**Computed minimum direct gap and mean nearest-neighbour distance of sheets that contain indium**

This table holds minimum direct gap and mean nearest-neighbour distance of 6 sheets that contain indium. None of it is measured. I calculated everything with PBEsol in VASP 6.6.1.

```
crystal,minimum direct gap (eV),mean nearest-neighbour distance (Å)
AlGaIn4Te6,1.6,2.69
InSnSbTe4,0.7,3.00
ScInSe3,2.0,2.66
Sc2In2Te2SeS3,0.2,2.62
InBi2Sb3S9,1.0,2.66
InBiTe3,0.4,2.85
```

There is no obvious link between the mean nearest-neighbour distance and the minimum direct gap in these data. The mean nearest-neighbour distance is largest for InSnSbTe4, with 3.00 Å, and smallest for Sc2In2Te2SeS3, with 2.62 Å.